This table collects minimum direct gap, surface energy and ionisation energy for 6 films that contain yttrium, each calculated with r2SCAN+D3(BJ)-ATM in the unnamed code.

```json
[
  {"crystal": "YSc2N3(001)", "crystal structure": "Cmcm", "film": "9.3 Å", "minimum direct gap (eV)": 0.61, "surface energy (J/m²)": 1.316, "ionisation energy (eV)": 3.407},
  {"crystal": "Y2ScInN4(010)", "crystal structure": "C2/m", "film": "8.4 Å", "minimum direct gap (eV)": 0.65, "surface energy (J/m²)": 2.549, "ionisation energy (eV)": 3.493},
  {"crystal": "YScInN3(010)", "crystal structure": "Imm2", "film": "4.7 Å", "minimum direct gap (eV)": 1.97, "surface energy (J/m²)": 1.177, "ionisation energy (eV)": 3.875},
  {"crystal": "LaYO3(11-20)", "crystal structure": "P-3m1", "film": "7.5 Å", "minimum direct gap (eV)": 3.26, "surface energy (J/m²)": 1.375, "ionisation energy (eV)": 4.236},
  {"crystal": "Y2O3(11-20)", "crystal structure": "P-3m1", "film": "11.0 Å", "minimum direct gap (eV)": 3.34, "surface energy (J/m²)": 1.774, "ionisation energy (eV)": 4.435},
  {"crystal": "YNbO4(010)", "crystal structure": "C2/c", "film": "10.9 Å", "minimum direct gap (eV)": 4.00, "surface energy (J/m²)": 1.448, "ionisation energy (eV)": 7.404}
]
```

The order by ionisation energy and the order by minimum direct gap match without exception. Split by whether they contain oxygen, the crystals differ in mean ionisation energy: 5.358 eV for those 3, 3.592 eV for the others.